Results for point defects in crystals that contain indium, maximum gap near the Fermi level and substitution energy

Here are calculated values for 8 point defects in crystals that contain indium, covering maximum gap near the Fermi level and substitution energy, obtained with PBEsol using Quantum ESPRESSO 7.5.

| crystal | crystal structure | defect | max. gap near the Fermi level (eV) | substitution energy (eV) |
|---|---|---|---|---|
| AlGaInN3 | Imm2 | Si-doped, cell of 30 atoms | 1.555 | -1.68 |
| Y2ScInN4 | I-4m2 | Mg-doped, cell of 32 atoms | 0.711 | -0.80 |
| GaInCu2O4 | P-3m1 | Zn-doped, cell of 32 atoms | 0.783 | 0.67 |
| KInTe2 | I4/mcm | Pb-doped, cell of 32 atoms | 0.552 | 0.80 |
| GaInN2 | P3m1 | S-doped, +1% biaxial strain in the (0001) plane, cell of 36 atoms | 0.209 | 0.97 |
| CsRbIn2Te4 | C2 | P-doped, cell of 32 atoms | 1.149 | 1.89 |
| Al2Ga3InN6 | P-4m2 | Cd-doped, cell of 48 atoms | 1.255 | 1.93 |
| Ga5InN6 | P3m1 | Hg-doped, cell of 36 atoms | 0.710 | 4.48 |

The maximum gap near the Fermi level does not follow the substitution energy in any clear way in this set. All defects here are neutral, with energies given for atoms exchanged with the pure elements.